**Crystals that contain oxygen: band gaps**

None of the values in this table are measured. The band gaps of these 11 crystals that contain oxygen come from PBE calculations carried out in CP2K. Before these calculations, the structures had been relaxed with PBEsol, which is not the method used for the values here. One column is not a result of the calculations at all: the mean atomic mass is given by the formula.

| crystal | structure | mean atomic mass (u) | band gap (eV) |
|---|---|---|---|
| LaGaO3 | cubic perovskite | 51 | 3.228 |
| WPO5 | Pnma | 42 | 0.000 |
| LiMg14FeO16 | P4/mmm | 21 | 0.451 |
| Y2GeO5 | C2/c | 41 | 4.313 |
| ScNbO4 | P2_1 | 34 | 2.660 |
| YTaO4 | Pmma | 56 | 0.999 |
| TaAsO | C2/m | 91 | 0.000 |
| HfTiO4 | I4_1/a | 48 | 3.244 |
| HfZnO3 | R3c | 58 | 3.659 |
| Zr2HfTaO8 | P-4m2 | 56 | 0.000 |
| TaPO4 | Cmmm | 46 | 0.000 |

For this set of crystals, mean atomic mass and band gap appear to be unrelated. If we split the table, the 4 crystals that contain tantalum average 0.250 eV in band gap, and the rest average 2.508 eV.